Distance to the site's neighbours and change in volume per atom for arsenic-doped crystals

Listed: 14 arsenic-doped crystals, with their distance to the site's neighbours and change in volume per atom from PBEsol calculations in GPAW 26.7.0.

| crystal | crystal structure | defect | mean distance to neighbours (Å) | change in volume (%) |
|---|---|---|---|---|
| ZrSiC2 | P3m1 | As-doped, cell of 36 atoms | 2.4214 | 3.051 |
| MgIn2S4 | spinel | As-doped, cell of 28 atoms | 2.6652 | 1.059 |
| Co4Si3Ge | R3 | As-doped, cell of 32 atoms | 2.5651 | 0.113 |
| Si2GeSn | R3m | As-doped, cell of 28 atoms | 2.4595 | −1.712 |
| SiGe3 | P-6m2 | As-doped, cell of 32 atoms | 2.4788 | 0.268 |
| PbSnS2 | Pmmm | As-doped, cell of 24 atoms | 2.8833 | −0.233 |
| Te2S | C2 | As-doped, cell of 24 atoms | 2.3205 | −2.563 |
| CdSe | wurtzite | As-doped, cell of 36 atoms | 2.5648 | −0.187 |
| ZnTe | wurtzite | As-doped, cell of 36 atoms | 2.3981 | −1.503 |
| Ge | P6_3/mmc | As-doped, cell of 36 atoms | 2.5075 | 0.462 |
| Mg2Ge | antifluorite | As-doped, cell of 24 atoms | 2.8221 | −0.019 |
| Si7Ge9 | P3m1 | As-doped, cell of 48 atoms | 2.4584 | 0.165 |
| SiGe | R3m | As-doped, cell of 40 atoms | 2.4369 | −0.216 |
| Si | R-3 | As-doped, cell of 32 atoms | 2.4469 | 0.413 |

Range of the change in volume per atom: from −2.563 % for As-doped Te2S to 3.051 % for As-doped ZrSiC2. Sorting by change in volume per atom gives no clear order in the distance to the site's neighbours.